# Calculated mean nearest-neighbour distance, formation energy and band gap for crystals that contain fluorine

The mean nearest-neighbour distance, formation energy and band gap of 6 crystals that contain fluorine were calculated with revPBE+D3(BJ), using VASP 6.6.1, and are given in the table. The mean atomic mass column comes from the formula, not from the calculations.

| crystal | structure | mean nearest-neighbour distance (Å) | mean atomic mass (u) | formation energy (eV/atom) | band gap (eV) |
|---|---|---|---|---|---|
| SrCa2F6 | P-3m1 | 2.3889 | 31.31 | -3.93 | 7.15 |
| SrCd2F6 | P-3m1 | 2.3732 | 47.38 | -2.71 | 3.69 |
| LiHF2 | R-3m | 1.3672 | 11.49 | -2.29 | 8.44 |
| SrMg2F6 | P-3m1 | 2.1249 | 27.80 | -3.48 | 6.13 |
| NaF | rock salt | 2.3271 | 20.99 | -2.80 | 6.51 |
| AgHF2 | R-3m | 1.4874 | 36.72 | -1.17 | 1.85 |

Formation energy is highest for AgHF2 (-1.17 eV/atom) and lowest for SrCa2F6 (-3.93 eV/atom). On the whole, formation energy runs against mean nearest-neighbour distance: the larger the mean nearest-neighbour distance, the lower the formation energy, with exceptions. Compare SrCd2F6 and SrMg2F6. SrCd2F6 has a larger mean nearest-neighbour distance (2.3732 Å vs 2.1249 Å), but its formation energy is higher: -2.71 eV/atom vs -3.48 eV/atom. The 3 crystals that contain strontium have a mean formation energy of -3.37 eV/atom, the rest -2.09 eV/atom.

Measured band gaps are usually larger than those from revPBE+D3(BJ).